Calculated elastic constant C44, Young's modulus and bulk modulus for crystals of space group F-43m that contain sulfur

The table lists the elastic constant C44, Young's modulus and bulk modulus of 6 crystals of space group F-43m that contain sulfur, calculated with PET-MAD-S 1.6 in UPET. Unlike the calculated properties, the mean atomic mass requires nothing beyond the formula.

| crystal | C44 (GPa) | Young's modulus (GPa) | bulk modulus (GPa) | mean atomic mass (u) |
|---|---|---|---|---|
| ReTeS | 48 | 105.8 | 79 | 115 |
| Zn4SO7 | 55 | 93.1 | 142 | 34 |
| In5AuS8 | 33 | 59.2 | 73 | 73 |
| NaIn5S8 | 27 | 43.4 | 62 | 61 |
| MoTeS | 19 | 33.0 | 52 | 85 |
| InBH4S | 2 | 5.6 | 57 | 23 |

No crystal in the table exceeds the bulk modulus of Zn4SO7, which is 142 GPa, and none falls below that of MoTeS, which is 52 GPa. There is a general tendency for the elastic constant C44 to be higher where the bulk modulus is higher. InBH4S and MoTeS run against this tendency. Although the bulk modulus of InBH4S is higher, 57 GPa as against 52 GPa, its elastic constant C44 (2 GPa) is lower than that of MoTeS (19 GPa).